# Table of lattice parameter a, degree of spin polarisation near the Fermi level and maximum atomic spin moment for crystals with the Heusler structure

I used GPAW 26.7.0 with r2SCAN to calculate the lattice parameter a, degree of spin polarisation near the Fermi level and maximum atomic spin moment for 14 crystals with the Heusler structure. The table gives the values I obtained.

| crystal | a (Å) | degree of spin polarisation (%) | max. spin moment of an atom (μB) |
|---|---|---|---|
| AlFeCo2 | 5.6718 | 29 | 2.9 |
| CrCo2Ge | 5.6956 | 96 | 2.2 |
| VAlCo2 | 5.7343 | 99 | 1.1 |
| MnGaNi2 | 5.7774 | 50 | 3.6 |
| Co2ReGe | 5.8775 | 76 | 1.6 |
| Al2CoPt | 5.9549 | 37 | 1.3 |
| MnInCo2 | 5.9992 | 57 | 3.3 |
| NbCo2Ir | 6.0289 | 17 | 1.9 |
| MnNi2Sb | 6.0323 | 14 | 3.8 |
| MnCo2Pb | 6.0792 | 23 | 3.5 |
| MnGaPd2 | 6.1712 | 18 | 4.0 |
| CuRu2Sn | 6.1754 | 53 | 0.7 |
| MnGaPt2 | 6.1978 | 16 | 3.9 |
| MnPd2Sn | 6.4021 | 9 | 4.1 |

Crystals with a higher degree of spin polarisation near the Fermi level mostly have a smaller lattice parameter a, though this is a tendency and not a strict rule. An example that breaks the pattern is Co2ReGe compared with AlFeCo2. Its degree of spin polarisation near the Fermi level (76 %) is higher than that of AlFeCo2 (29 %), and still its lattice parameter a (5.8775 Å) is larger than the 5.6718 Å of AlFeCo2.